Each of the 14 crystals that contain potassium below appears with its Poisson's ratio, bulk modulus, transverse speed of sound and density. The values come from calculations with PBE in the unnamed plane-wave code.

\begin{tabular}{lrrrr}
\hline
crystal & Poisson's ratio & bulk modulus (GPa) & transverse speed of sound (km/s) & density (g/cm³) \\
\hline
K2TiAs2 (Ibam) & 0.318 & 21.63 & 1.8 & 2.851 \\
K2NaAlAs2 (Ibam) & 0.228 & 21.70 & 2.3 & 2.753 \\
K2NaAlP2 (Ibam) & 0.224 & 24.53 & 2.8 & 2.042 \\
KBiTe2 (R-3m) & 0.258 & 24.75 & 1.6 & 5.492 \\
K2NiO2 (I4/mmm) & 0.276 & 27.63 & 2.3 & 2.714 \\
KF (rock salt) & 0.259 & 28.98 & 2.6 & 2.422 \\
KPd2As2 (P4/mmm) & 0.292 & 41.07 & 1.8 & 6.342 \\
KYS2 (R-3m) & 0.235 & 43.21 & 3.0 & 3.047 \\
KHf2BiO6 (C2/m) & 0.311 & 79.97 & 2.3 & 6.259 \\
KSn2BiO6 (Fm-3m) & 0.268 & 145.61 & 3.4 & 7.042 \\
KHf2TiO6 (Fm-3m) & 0.281 & 157.74 & 3.5 & 6.462 \\
K2TaSbO6 (P4/mmm) & 0.211 & 163.59 & 4.4 & 6.091 \\
KLaNb2O6 (P4/mmm) & 0.296 & 177.70 & 3.8 & 5.722 \\
KTa2AgO6 (P4/mmm) & 0.302 & 195.70 & 3.4 & 7.800 \\
\hline
\end{tabular}

A higher density usually goes with a higher bulk modulus, although the trend is not strict. K2TiAs2 and KF run against this trend: K2TiAs2 has the higher density (2.851 g/cm³ against 2.422 g/cm³), yet its bulk modulus is lower, 21.63 GPa against 28.98 GPa. KPd2As2 and KHf2TiO6 have nearly the same density, 6.342 g/cm³ and 6.462 g/cm³, but their bulk modulus differs clearly: 41.07 GPa against 157.74 GPa. A mean density of 6.013 g/cm³ characterizes the 7 crystals that contain oxygen, while the remaining crystals average 3.564 g/cm³. K2NaAlP2 has the lowest density of the set and KTa2AgO6 the highest, with 2.042 g/cm³ and 7.800 g/cm³.